### Calculated density of states at the Fermi level and Fermi velocity of crystals of three elements

Here you'll find 7 crystals of three elements. For each, the density of states at the Fermi level and Fermi velocity were calculated with r2SCAN+rVV10 in VASP. The structures used here come from an earlier relaxation with PBEsol.

```
crystal,structure,DOS at the Fermi level (states/eV per atom),mean Fermi velocity (×10⁵ m/s)
HfTiGe2,P-6m2,0.62,4.886
LiWO2,R-3m,0.20,8.477
ZrTiGe2,P-6m2,0.68,4.301
TiTaGe2,Amm2,0.39,7.063
In2TeS,R-3m,0.50,7.792
LiMoO2,R-3m,0.23,7.692
TiNbGe2,Amm2,0.39,6.431
```

- At 8.477 ×10⁵ m/s, the Fermi velocity of LiWO2 is the highest Fermi velocity here. The lowest Fermi velocity is that of ZrTiGe2, at 4.301 ×10⁵ m/s.
- On the whole, a higher Fermi velocity goes along with a lower density of states at the Fermi level in this table.
- Compare In2TeS with TiTaGe2. Although the Fermi velocity of In2TeS is higher (7.792 ×10⁵ m/s against 7.063 ×10⁵ m/s), its density of states at the Fermi level is higher, at 0.50 states/eV per atom against 0.39 states/eV per atom.
- Although the Fermi velocity of In2TeS (7.792 ×10⁵ m/s) is close to that of LiMoO2 (7.692 ×10⁵ m/s), the density of states at the Fermi level is quite different: 0.50 states/eV per atom for In2TeS and 0.23 states/eV per atom for LiMoO2.